Minimum optical phonon frequency, mean nearest-neighbour distance and lattice parameter c in a set of crystals of space group I4/m that contain oxygen

The 6 crystals of space group I4/m that contain oxygen in the table below are compared by their minimum optical phonon frequency, mean nearest-neighbour distance and lattice parameter c, which were computed with VASP 6.6.1 at the LDA level.

| crystal | min. optical phonon at Γ (cm⁻¹) | mean nearest-neighbour distance (Å) | c (Å) |
|---|---|---|---|
| Ca2TiSnO6 | −150.4 | 2.032 | 7.875 |
| Sr2TiSnO6 | −36.7 | 2.072 | 7.967 |
| TiSnPb2O6 | −74.8 | 2.086 | 8.013 |
| Ba2CaMoO6 | 51.4 | 2.106 | 8.335 |
| Ba2CaWO6 | 48.0 | 2.115 | 8.359 |
| Sr2HfSnO6 | −74.1 | 2.147 | 8.162 |

The minimum optical phonon frequency ranges from −150.4 cm⁻¹ for Ca2TiSnO6, which has the lowest minimum optical phonon frequency, up to 51.4 cm⁻¹ for Ba2CaMoO6, which has the highest minimum optical phonon frequency. In most cases, the crystals with a larger lattice parameter c are also the ones whose minimum optical phonon frequency is higher, so the two properties tend to rise together. Not all crystals fit this pattern, as the case of TiSnPb2O6 and Sr2TiSnO6 shows: the lattice parameter c of TiSnPb2O6 is larger (8.013 Å against 7.967 Å), while its minimum optical phonon frequency is lower (−74.8 cm⁻¹ against −36.7 cm⁻¹). One thing to keep in mind when reading the table is that negative frequencies are really imaginary ones, so a structure that has them is not stable as it stands.